### Crystals that contain oxygen: band gaps

We now look at 13 crystals that contain oxygen. Their band gaps, as given below, come from rev-vdW-DF2 calculations carried out in VASP. We take the crystal structures as relaxed earlier with r2SCAN. We should keep in mind that the mean atomic mass comes from the formula alone, not from the calculations.

| crystal | structure | mean atomic mass (u) | band gap (eV) |
|---|---|---|---|
| BaWO4 | I4_1/a | 64.2 | 4.728 |
| Si2GeO6 | C222 | 25.0 | 4.647 |
| GeO2 | P6_222 | 34.9 | 3.333 |
| Si2SnO6 | C222 | 30.1 | 3.304 |
| SrMgTi2O6 | I4mm | 30.4 | 2.505 |
| Ta2O5 | Pmmn | 63.1 | 2.298 |
| SrCaTi2O6 | I4mm | 31.9 | 1.922 |
| MgCo2O4 | Pmmn | 29.5 | 0.678 |
| AlGaAu2O4 | R-3m | 69.3 | 0.234 |
| Al2W2S7O | Imm2 | 55.2 | 0.000 |
| VMnO3 | R3c | 30.8 | 0.000 |
| Sc2CdSnO6 | P-6m2 | 41.7 | 0.000 |
| Ti3NbO8 | C2/m | 30.4 | 0.000 |

The band gap does not follow the mean atomic mass in any clear way across this table. Si2SnO6 and Ti3NbO8 have nearly the same mean atomic mass (30.1 u and 30.4 u), yet their values of band gap differ clearly: 3.304 eV against 0.000 eV.